We calculate the mean nearest-neighbour distance and band gap of 8 sheets that contain selenium with RPBE, using SIESTA 5.4.2, and collect the results in the table below.

| crystal | mean nearest-neighbour distance (Å) | band gap (eV) |
|---|---|---|
| Hf2Sn2Te3Se4S | 2.748 | 0.0 |
| HfSnTe2Se2 | 2.795 | 0.0 |
| Ti2Se3S | 2.520 | 0.0 |
| VRe2Se2S4 | 2.421 | 0.0 |
| Bi2As4Te3Se6 | 2.786 | 0.7 |
| HfSe2 | 2.717 | 0.8 |
| HfSeS | 2.623 | 1.0 |
| SnSeS | 2.705 | 1.0 |

The largest value of the mean nearest-neighbour distance belongs to HfSnTe2Se2 (2.795 Å) and the smallest to VRe2Se2S4 (2.421 Å). The band gap does not follow the mean nearest-neighbour distance in any clear way across these crystals. HfSnTe2Se2 and Bi2As4Te3Se6 have nearly the same mean nearest-neighbour distance (2.795 Å and 2.786 Å), but clearly different values of the band gap (0.0 eV and 0.7 eV).